This table covers 16 crystals that contain germanium. The columns give mean nearest-neighbour distance and density, calculated with PET-OMAD-S in UPET. The mean atomic mass comes from the formula, not from the calculations.

```json
[
  {"crystal": "TiSi2GeO8", "structure": "P3", "mean atomic mass (u)": 25, "mean nearest-neighbour distance (Å)": 1.646, "density (g/cm³)": 2.35},
  {"crystal": "SiGe3O8", "structure": "P2", "mean atomic mass (u)": 31, "mean nearest-neighbour distance (Å)": 1.825, "density (g/cm³)": 5.86},
  {"crystal": "Si2Ge3C3", "structure": "Amm2", "mean atomic mass (u)": 39, "mean nearest-neighbour distance (Å)": 1.876, "density (g/cm³)": 4.56},
  {"crystal": "Si3Ge", "structure": "P3", "mean atomic mass (u)": 39, "mean nearest-neighbour distance (Å)": 2.358, "density (g/cm³)": 3.16},
  {"crystal": "Y2Ge2O7", "structure": "C2/m", "mean atomic mass (u)": 40, "mean nearest-neighbour distance (Å)": 1.842, "density (g/cm³)": 4.69},
  {"crystal": "Ti2Si3Ge", "structure": "P2/c", "mean atomic mass (u)": 42, "mean nearest-neighbour distance (Å)": 2.544, "density (g/cm³)": 4.92},
  {"crystal": "V3GeN", "structure": "Cmcm", "mean atomic mass (u)": 48, "mean nearest-neighbour distance (Å)": 2.086, "density (g/cm³)": 6.90},
  {"crystal": "Ti2GeSnS6", "structure": "P4/mmm", "mean atomic mass (u)": 48, "mean nearest-neighbour distance (Å)": 2.508, "density (g/cm³)": 3.94},
  {"crystal": "Si3Ge2PbC2", "structure": "Cm", "mean atomic mass (u)": 58, "mean nearest-neighbour distance (Å)": 2.097, "density (g/cm³)": 5.79},
  {"crystal": "Zr2Ti2SiGe", "structure": "C2/m", "mean atomic mass (u)": 63, "mean nearest-neighbour distance (Å)": 2.638, "density (g/cm³)": 5.95},
  {"crystal": "Cu6GeSn", "structure": "Pmm2", "mean atomic mass (u)": 72, "mean nearest-neighbour distance (Å)": 2.576, "density (g/cm³)": 9.13},
  {"crystal": "HfTi3Ge2", "structure": "I4mm", "mean atomic mass (u)": 78, "mean nearest-neighbour distance (Å)": 2.664, "density (g/cm³)": 7.81},
  {"crystal": "Si5GePb2", "structure": "Cm", "mean atomic mass (u)": 78, "mean nearest-neighbour distance (Å)": 2.462, "density (g/cm³)": 5.30},
  {"crystal": "WMoSi2Ge2", "structure": "P4mm", "mean atomic mass (u)": 80, "mean nearest-neighbour distance (Å)": 2.621, "density (g/cm³)": 9.46},
  {"crystal": "CdCu2GeTe4", "structure": "I-4", "mean atomic mass (u)": 103, "mean nearest-neighbour distance (Å)": 2.588, "density (g/cm³)": 6.06},
  {"crystal": "GeSn2Te3", "structure": "P-3m1", "mean atomic mass (u)": 115, "mean nearest-neighbour distance (Å)": 3.052, "density (g/cm³)": 6.59}
]
```

A larger mean nearest-neighbour distance mostly goes with a higher mean atomic mass. Ti2Si3Ge does not follow this. Its mean nearest-neighbour distance is larger than that of Si3Ge2PbC2, 2.544 Å against 2.097 Å. Yet its mean atomic mass is lower: 42 u against 58 u.

These calculations do not show whether all of these crystals can be made. Some exist only on paper.